## Calculated longitudinal speed of sound and transverse speed of sound for crystals of space group P4/mmm

We ran PET-MAD-S 1.6 calculations in UPET 0.3.1 for 14 crystals of space group P4/mmm. The table shows the resulting longitudinal speed of sound and transverse speed of sound.

| crystal | longitudinal speed of sound (km/s) | transverse speed of sound (km/s) |
|---|---|---|
| Pt5SnPb | 3.5 | 1.6 |
| La2MgInAg4 | 3.0 | 0.9 |
| AuPd | 3.5 | 1.6 |
| TaVCN | 6.6 | 3.5 |
| VInPb2O6 | 5.0 | 2.3 |
| BaSrF4 | 4.8 | 2.6 |
| HgPbSe2 | 3.1 | 1.7 |
| ScAlN2 | 10.6 | 6.7 |
| ZrNbN2 | 6.8 | 3.5 |
| Sn2SN | 4.5 | 2.5 |
| TiRu2W | 5.2 | 2.7 |
| MoTeO6 | 8.8 | 5.1 |
| AuPt | 3.3 | 1.4 |
| LaPt2Sn | 3.1 | 1.0 |

In this table, transverse speed of sound and longitudinal speed of sound tend to rise together. HgPbSe2 breaks the pattern when set beside Pt5SnPb. Its transverse speed of sound is higher (1.7 km/s against 1.6 km/s). Its longitudinal speed of sound, however, is lower (3.1 km/s against 3.5 km/s). The mean transverse speed of sound is 4.0 km/s for the 4 crystals that contain nitrogen. It is 2.1 km/s for all other entries.